# Computed volume per atom and minimum optical phonon frequency of crystals that contain sulfur

For 11 crystals that contain sulfur, the table reports volume per atom and minimum optical phonon frequency. All entries come from MACE-MPA-0 calculations run in MACE.

| crystal | structure | volume per atom (Å³) | min. optical phonon at Γ (cm⁻¹) |
|---|---|---|---|
| Ge2SnS3 | C2/m | 21.9 | -81.90 |
| NiCuSe2S2 | P2/m | 17.6 | 52.55 |
| GaCu2BS4 | I-42m | 16.6 | 87.06 |
| FeNi3S8 | R-3 | 14.2 | 129.03 |
| Li2TaNbS6 | Pmc2_1 | 20.6 | 36.50 |
| Ti2GaCuS6 | P4/mmm | 20.3 | -143.96 |
| CrAgSeS | R3m | 20.2 | 39.55 |
| CaSe4S | Cmcm | 30.8 | -45.55 |
| Hf2SN | Pmm2 | 14.8 | 93.12 |
| B2CS | I-42d | 9.2 | 313.89 |
| EuTlSeS | R3m | 29.2 | 42.95 |

Across the table, minimum optical phonon frequency mostly falls as volume per atom increases, so a larger volume per atom tends to mean a lower minimum optical phonon frequency. EuTlSeS and Ti2GaCuS6 run against this tendency: EuTlSeS has the larger volume per atom of the two (29.2 Å³ against 20.3 Å³), yet its minimum optical phonon frequency is higher (42.95 cm⁻¹ against -143.96 cm⁻¹). In this table, a negative frequency stands for an imaginary one. Any such value shows the structure to be unstable as given.